For 8 films with (110) faces that contain tellurium, we calculated the electron affinity, minimum direct gap and ionisation energy with PBE, using VASP. The results are collected in the following table. The crystal structures had been relaxed with PBEsol before these calculations.

| crystal | crystal structure | film | electron affinity (eV) | minimum direct gap (eV) | ionisation energy (eV) |
|---|---|---|---|---|---|
| BaSrTe2(110) | – | 9 Å, Ba at the surface | 2.37 | 1.657 | 3.9 |
| SrTe(110) | – | 9 Å, Sr at the surface | 2.53 | 1.877 | 4.2 |
| CaTe(110) | – | 9 Å, Ca at the surface | 2.83 | 1.781 | 4.4 |
| ZnTe(110) | zinc blende | 8.6 Å | 3.24 | 1.902 | 5.1 |
| Pb5Te4Se(110) | I4/mmm | 12.8 Å | 3.57 | 0.937 | 4.5 |
| CdTe(110) | zinc blende | 18.4 Å | 4.03 | 1.175 | 5.2 |
| CaMgTe2(110) | – | 9 Å, Mg at the surface | 4.15 | 0.925 | 5.1 |
| SrZnTe2(110) | – | 9 Å, Zn at the surface | 5.47 | 0.197 | 5.7 |

The highest ionisation energy in the table belongs to SrZnTe2(110), with 5.7 eV, and the lowest to BaSrTe2(110), with 3.9 eV. Crystals with a larger electron affinity mostly have a higher ionisation energy as well. This does not hold for Pb5Te4Se(110) and ZnTe(110). The electron affinity of Pb5Te4Se(110) is larger (3.57 eV against 3.24 eV), but its ionisation energy of 4.5 eV is lower than the 5.1 eV of ZnTe(110).